Computed formation energy and volume per atom of crystals of three elements

Let's look at 10 crystals of three elements. We use SIESTA with PBE to calculate their formation energy and volume per atom, and the table sums them up.

| crystal | structure | formation energy (eV/atom) | volume per atom (Å³) |
|---|---|---|---|
| TaSiGe2 | R3m | 0.6268 | 23.440 |
| TaSiC2 | R3m | 0.0537 | 12.524 |
| Au2PdPt | P2/m | -0.0179 | 16.723 |
| InAgAu2 | Pmm2 | -0.1153 | 19.019 |
| Zn4Ag3Pd | R-3m | -0.1231 | 15.855 |
| V3NiSi4 | R3 | -0.4353 | 12.948 |
| Pt2SiSn | Pmc2_1 | -0.4694 | 18.335 |
| TaNbC2 | P3m1 | -0.6603 | 11.266 |
| Zr4HfS10 | I4/m | -1.3438 | 20.561 |
| TaVO5 | Cmmm | -2.4138 | 17.477 |

Of all these crystals, TaVO5 shows the lowest formation energy at -2.4138 eV/atom, while TaSiGe2 reaches 0.6268 eV/atom, the highest formation energy here. In this table, volume per atom and formation energy don't track each other in any clear way. Volumes from PBE are usually slightly larger than the measured ones, so the densities end up slightly low.